Take 9 crystals of three elements. Their formation energy, volume per atom and density, as listed below, were obtained from PBEsol calculations in VASP. The mean atomic mass is the exception among the columns. It follows from the formula alone.

| crystal | structure | mean atomic mass (u) | formation energy (eV/atom) | volume per atom (Å³) | density (g/cm³) |
|---|---|---|---|---|---|
| AlIn2Sb3 | C222 | 104 | -0.082 | 32.73 | 5.259 |
| Ca3Cd2Hg | P-3m1 | 91 | -0.447 | 26.42 | 5.716 |
| NiRuSn8 | I-4c2 | 111 | -0.150 | 22.35 | 8.241 |
| Nb6AlAu | Pm-3 | 98 | -0.165 | 17.14 | 9.465 |
| SnPbC2 | P3m1 | 87 | 1.113 | 17.05 | 8.521 |
| Ca3VN3 | Cmcm | 30 | -1.177 | 15.55 | 3.253 |
| TaGeC2 | P6_3mc | 69 | 0.390 | 13.26 | 8.694 |
| AlCu6Sn | Pmm2 | 66 | -0.099 | 12.93 | 8.461 |
| ZnCd3O4 | Pm-3m | 58 | -1.082 | 12.36 | 7.836 |

Now compare the volume per atom with the mean atomic mass. Crystals whose volume per atom is larger mostly have a higher mean atomic mass too. This is a tendency, not a strict rule. Ca3VN3 and AlCu6Sn break the pattern. The volume per atom of Ca3VN3 is larger: 15.55 Å³ against 12.93 Å³. But its mean atomic mass is lower: 30 u against 66 u. AlIn2Sb3 has the largest volume per atom here, 32.73 Å³. ZnCd3O4 has the smallest, 12.36 Å³.